## Point defects in crystals that contain scandium: maximum shift of a host atom, defect formation energy and outward shift of the neighbours

Calculated values of maximum shift of a host atom, defect formation energy and outward shift of the neighbours follow for 14 point defects in crystals that contain scandium. Method: PBEsol. Program: unnamed code.

```
crystal      crystal structure                                                                               defect  max. shift of a host atom (Å)  defect formation energy (eV)  mean outward shift of neighbours (Å)
LiSc2Co                Heusler                                                  Li-on-Sc antisite, cell of 32 atoms                          0.119                         1.127                                 -0.02
ScTaO4                    P2/c                                  O vacancy (next to 2 Sc and 1 Ta), cell of 23 atoms                          0.066                         6.780                                 -0.01
Y2ScAlO6                    R3                             O vacancy (next to 1 Al, 1 Sc and 2 Y), cell of 39 atoms                          0.066                         6.621                                  0.01
Sc6In2O                  Fm-3m                                                          O vacancy, cell of 35 atoms                          0.013                         6.369                                  0.01
Sc8ZrN6                    R-3                                    Zr-on-Sc antisite (3-fold site), cell of 30 atoms                          0.023                         0.341                                  0.01
Sc3AlO6                     R3                                            O vacancy (site 2 of 2), cell of 39 atoms                          0.042                         6.685                                  0.02
ScAlN2                    C2/m                                  N vacancy (next to 2 Al and 4 Sc), cell of 23 atoms                          0.110                         3.773                                  0.04
Sc4InN5                   R-3m                                            N vacancy (site 2 of 3), cell of 29 atoms                          0.118                         1.788                                  0.05
SrSc2O4                   Cmcm                                           O vacancy (next to 4 Sc), cell of 41 atoms                          0.070                         6.597                                  0.07
ScNbGe2O8                  I-4                                    Nb-on-Ge antisite (site 2 of 2), cell of 24 atoms                          0.187                        -2.192                                  0.09
Sc2GaInN4                 R-3m                                                         Sc vacancy, cell of 31 atoms                          0.128                         8.984                                  0.12
Y3Sc2Al3O12              Ia-3d                                                  Sc-on-Al antisite, cell of 80 atoms                          0.182                        -0.473                                  0.16
ScSbTe2Se                  R3m  Te vacancy (next to 3 Sc), −1% biaxial strain in the (0001) plane, cell of 34 atoms                          0.275                         2.628                                  0.27
Y2Sc4O9                     R3                                           Sc vacancy (5-fold site), cell of 59 atoms                          1.361                        11.366                                  0.34
```

Sorting by maximum shift of a host atom roughly sorts by outward shift of the neighbours too. A larger maximum shift of a host atom mostly means a larger outward shift of the neighbours. The trend fails for the Li-on-Sc antisite in LiSc2Co and the O vacancy in Sc3AlO6. Of the two, the Li-on-Sc antisite in LiSc2Co has the larger maximum shift of a host atom, at 0.119 Å against 0.042 Å. Yet its outward shift of the neighbours of -0.02 Å is smaller than the 0.02 Å of the O vacancy in Sc3AlO6. The 3 crystals that contain yttrium have a mean maximum shift of a host atom of 0.536 Å. The others average 0.105 Å.

All defects are neutral. Energies refer to exchange of atoms with the pure elements.